We calculate the volume per atom and formation energy of 16 crystals of four elements with PBE+U, using VASP 6.6.1, and collect the results in the table below. The mean atomic mass is not a result of the calculations. It follows directly from the formula.

| crystal | volume per atom (Å³) | mean atomic mass (u) | formation energy (eV/atom) |
|---|---|---|---|
| CoSnB2O6 (R-3) | 10.0 | 29.5 | −2.326 |
| MnGaNiO4 (Imma) | 10.9 | 35.3 | −1.796 |
| MnAlInO4 (Imma) | 11.9 | 37.2 | −2.474 |
| CrCuSO5 (C2/m) | 12.6 | 28.4 | −1.710 |
| Ba2Nd2Fe4O11 (Cmmm) | 13.1 | 50.7 | −2.588 |
| Sr3CrRuO7 (Amm2) | 13.3 | 44.0 | −2.579 |
| Ga7NiBi4O18 (P2) | 13.5 | 55.7 | −1.956 |
| Sr3FeRhO6 (R-3c) | 13.7 | 47.1 | −2.442 |
| VCoAgF6 (Cmm2) | 13.8 | 36.9 | −2.456 |
| La4FeCuO8 (Cmmm) | 14.0 | 57.4 | −2.990 |
| K2MnCrF8 (P2_1/c) | 15.0 | 28.1 | −3.037 |
| RbNaVO3 (Cmcm) | 15.4 | 34.6 | −2.285 |
| EuMn6Ge2Sn4 (P6/mmm) | 17.1 | 84.7 | −0.120 |
| K6Na8Mn2O9 (P-3) | 17.6 | 26.9 | −1.472 |
| SrFe2Sb2O7 (R32) | 18.0 | 46.2 | −2.006 |
| RbMnSbO4 (Pnma) | 20.7 | 46.6 | −1.903 |

Of all entries, RbMnSbO4 shows the largest volume per atom (20.7 Å³) and CoSnB2O6 the smallest (10.0 Å³). In this table the volume per atom does not follow the formation energy in any clear way.